The table lists the electron affinity, ionisation energy and band gap of 7 films that contain cadmium. All values were calculated with PBEsol+D3 in SIESTA. The geometries used here were relaxed with another method, PBE.

| crystal | crystal structure | film | electron affinity (eV) | ionisation energy (eV) | band gap (eV) |
|---|---|---|---|---|---|
| MgCd4Se5(11-20) | R3m | 6.5 Å | 3.908 | 5.7 | 1.784 |
| Cd2SiO4(010) | Pbam | 14.6 Å | 4.722 | 5.2 | 0.429 |
| Mg2ZnCdO4(11-20) | P3m1 | 8.4 Å | 3.942 | 5.4 | 1.472 |
| Zn2CdO3(11-20) | P3m1 | 8.4 Å | 4.754 | 5.7 | 0.965 |
| SrCdGeTe4(100) | P-42m | 21.0 Å | 5.076 | 5.4 | 0.309 |
| MgCd2SeS2(11-20) | P3m1 | 6.3 Å | 3.712 | 5.9 | 2.173 |
| Zn3CdO4(11-20) | P3m1 | 6.7 Å | 4.519 | 5.8 | 1.236 |

Crystals with a higher ionisation energy mostly have a larger band gap. The tendency does not hold for Zn2CdO3(11-20) and Mg2ZnCdO4(11-20). The ionisation energy of Zn2CdO3(11-20) is higher (5.7 eV, against 5.4 eV for Mg2ZnCdO4(11-20)). Its band gap is smaller (0.965 eV, against 1.472 eV).